We calculated the work function, surface energy and density of states near the Fermi level of 10 films with (11-20) faces with PBE, using GPAW, and the results are given below.

```json
[
  {"crystal": "InAgSn(11-20)", "crystal structure": "P3m1", "film": "6.8 Å", "work function (eV)": 4.14, "surface energy (J/m²)": 0.3, "DOS within 0.2 eV of the Fermi level (states/eV per atom)": 0.45},
  {"crystal": "HfWN2(11-20)", "crystal structure": "P-6m2", "film": "5.5 Å", "work function (eV)": 3.35, "surface energy (J/m²)": 0.7, "DOS within 0.2 eV of the Fermi level (states/eV per atom)": 0.20},
  {"crystal": "Al(11-20)", "crystal structure": "hcp", "film": "4.3 Å", "work function (eV)": 4.14, "surface energy (J/m²)": 0.9, "DOS within 0.2 eV of the Fermi level (states/eV per atom)": 0.45},
  {"crystal": "AgPt(11-20)", "crystal structure": "WC type", "film": "5.6 Å", "work function (eV)": 4.76, "surface energy (J/m²)": 1.5, "DOS within 0.2 eV of the Fermi level (states/eV per atom)": 0.57},
  {"crystal": "AlNiCu(11-20)", "crystal structure": "P3m1", "film": "4.0 Å", "work function (eV)": 4.39, "surface energy (J/m²)": 1.6, "DOS within 0.2 eV of the Fermi level (states/eV per atom)": 1.00},
  {"crystal": "HfSi(11-20)", "crystal structure": "NiAs type", "film": "5.6 Å", "work function (eV)": 4.16, "surface energy (J/m²)": 1.8, "DOS within 0.2 eV of the Fermi level (states/eV per atom)": 1.06},
  {"crystal": "TaAl(11-20)", "crystal structure": "R-3m", "film": "4.4 Å", "work function (eV)": 3.85, "surface energy (J/m²)": 1.8, "DOS within 0.2 eV of the Fermi level (states/eV per atom)": 0.83},
  {"crystal": "TaNbMo3(11-20)", "crystal structure": "R3m", "film": "9.1 Å", "work function (eV)": 4.44, "surface energy (J/m²)": 2.7, "DOS within 0.2 eV of the Fermi level (states/eV per atom)": 0.78},
  {"crystal": "NbVC(11-20)", "crystal structure": "P3m1", "film": "4.5 Å", "work function (eV)": 3.51, "surface energy (J/m²)": 3.0, "DOS within 0.2 eV of the Fermi level (states/eV per atom)": 0.93},
  {"crystal": "TaNbC(11-20)", "crystal structure": "P3m1", "film": "6.3 Å", "work function (eV)": 3.49, "surface energy (J/m²)": 3.3, "DOS within 0.2 eV of the Fermi level (states/eV per atom)": 0.94}
]
```

Where the surface energy was higher, the density of states near the Fermi level was usually higher too. This did not hold for TaNbMo3(11-20) and AlNiCu(11-20). TaNbMo3(11-20) had a higher surface energy (2.7 J/m², against 1.6 J/m² for AlNiCu(11-20)), and yet its density of states near the Fermi level was lower: 0.78 states/eV per atom against 1.00 states/eV per atom. At the top of the range in density of states near the Fermi level stood HfSi(11-20) with 1.06 states/eV per atom, and at the bottom HfWN2(11-20) with 0.20 states/eV per atom.